The band gap and effective hole mass in this table belong to 12 crystals that contain zinc and result from calculations with PBE in GPAW. A separate PBEsol relaxation fixed the crystal structures before this step.

```json
[
  {"crystal": "ZnCd3HgSe5", "structure": "Cm", "band gap (eV)": 0.3, "hole mass (mₑ)": 0.109},
  {"crystal": "Zn2HgTe2Se", "structure": "Imm2", "band gap (eV)": 0.3, "hole mass (mₑ)": 0.090},
  {"crystal": "Zn2AsI", "structure": "P3m1", "band gap (eV)": 0.3, "hole mass (mₑ)": 0.151},
  {"crystal": "MgZnCd2Te4", "structure": "P3m1", "band gap (eV)": 1.1, "hole mass (mₑ)": 0.244},
  {"crystal": "Zn4Te3Se", "structure": "P-43m", "band gap (eV)": 1.1, "hole mass (mₑ)": 0.196},
  {"crystal": "ZnCdSn2O6", "structure": "R3", "band gap (eV)": 1.3, "hole mass (mₑ)": 2.585},
  {"crystal": "MgZn2O3", "structure": "R3", "band gap (eV)": 1.5, "hole mass (mₑ)": 0.732},
  {"crystal": "MgZn2Te3", "structure": "P-4m2", "band gap (eV)": 1.6, "hole mass (mₑ)": 0.292},
  {"crystal": "MgZn2Se3", "structure": "Imm2", "band gap (eV)": 1.7, "hole mass (mₑ)": 0.319},
  {"crystal": "ZnAgPS4", "structure": "I-4", "band gap (eV)": 2.4, "hole mass (mₑ)": 0.739},
  {"crystal": "MgZnGe2O6", "structure": "R3", "band gap (eV)": 3.0, "hole mass (mₑ)": 2.253},
  {"crystal": "HfZnO3", "structure": "R3c", "band gap (eV)": 3.7, "hole mass (mₑ)": 2.710}
]
```

- You can see a tendency for the effective hole mass to be larger where the band gap is larger.
- The tendency breaks for MgZn2Se3 and ZnCdSn2O6. With 1.7 eV against 1.3 eV, the band gap of MgZn2Se3 is larger, yet its effective hole mass (0.319 mₑ) is smaller than that of ZnCdSn2O6 (2.585 mₑ).
- Averaged over the 4 crystals that contain oxygen, the band gap comes to 2.4 eV. The other crystals give a mean of 1.1 eV.